# Survey of minimum direct gap and effective electron mass in crystals that contain oxygen

For this screening we calculated the minimum direct gap and effective electron mass of 12 crystals that contain oxygen using optB88-vdW as implemented in VASP 6.6.1, and the results are collected in the table. We took structures that had already been relaxed with PBEsol. Mean atomic masses are included for reference. They come from the formulas, not from the calculations.

\begin{tabular}{lrrrr}
\hline
crystal & structure & minimum direct gap (eV) & mean atomic mass (u) & electron mass (mₑ) \\
\hline
Al2SiGeO7 & Cm & 3.751 & 24 & 0.464 \\
Hf2SnO6 & P-3m1 & 3.154 & 64 & 0.628 \\
AlGa2InO6 & R3 & 2.994 & 38 & 0.257 \\
Ga2SiGeO7 & Cm & 2.840 & 32 & 0.332 \\
HfZn2SnO6 & R3 & 2.779 & 52 & 0.303 \\
Lu2Sn2O7 & C2/m & 2.738 & 64 & 0.390 \\
CuScO2 & P6\_3/mmc & 2.438 & 35 & 1.024 \\
Li4TaNb2BiO12 & R3 & 2.100 & 40 & 2.407 \\
GaAgO2 & P6\_3/mmc & 1.933 & 52 & 0.335 \\
Mg2Cd2SO3 & P4/mmm & 1.637 & 44 & 0.177 \\
Lu2Pb2O7 & C2/m & 1.200 & 80 & 0.310 \\
YCuSO & R3m & 1.110 & 50 & 0.316 \\
\hline
\end{tabular}

The largest effective electron mass belongs to Li4TaNb2BiO12 and the smallest effective electron mass to Mg2Cd2SO3, with 2.407 mₑ and 0.177 mₑ respectively. In this table, the effective electron mass and the minimum direct gap show no clear relation to each other.